### Results for crystals that contain iron: maximum atomic spin moment, density and mean nearest-neighbour distance

Below: maximum atomic spin moment, density and mean nearest-neighbour distance for 9 crystals that contain iron, as calculated with r2SCAN in GPAW 26.7.0. Mean atomic mass was not a result of the runs. It was worked out from each formula.

```
crystal     structure  max. spin moment of an atom (μB)  density (g/cm³)  mean nearest-neighbour distance (Å)  mean atomic mass (u)
KFeF3          P4/mmm                              3.60            3.652                                2.212                 30.39
ZnFe4NiO8         R3m                              4.11            5.275                                1.958                 33.96
FeO         rock salt                              3.61            6.102                                2.138                 35.92
MnGa4FeO8       F-43m                              4.37            5.696                                2.007                 36.98
FeNi3      Cu3Au type                              3.16            8.832                                2.489                 57.98
GaFe5            Cmmm                              2.81            7.880                                2.500                 58.16
InFe5            Cmmm                              2.90            8.144                                2.516                 65.67
TaFe3           Fm-3m                              2.83           11.066                                2.570                 87.12
FeSn2          I4/mcm                              2.44            8.370                                2.763                 97.75
```

MnGa4FeO8 came out with the largest maximum atomic spin moment (4.37 μB), while FeSn2 had the smallest maximum atomic spin moment (2.44 μB). In most cases, a crystal with a larger mean nearest-neighbour distance showed a smaller maximum atomic spin moment. Against this tendency, the maximum atomic spin moment of MnGa4FeO8 (4.37 μB) was larger than that of ZnFe4NiO8 (4.11 μB), even though MnGa4FeO8 had the larger mean nearest-neighbour distance (2.007 Å against 1.958 Å). For the 3 crystals that contain oxygen, the mean maximum atomic spin moment came to 4.03 μB. For the remaining crystals it came to 2.96 μB.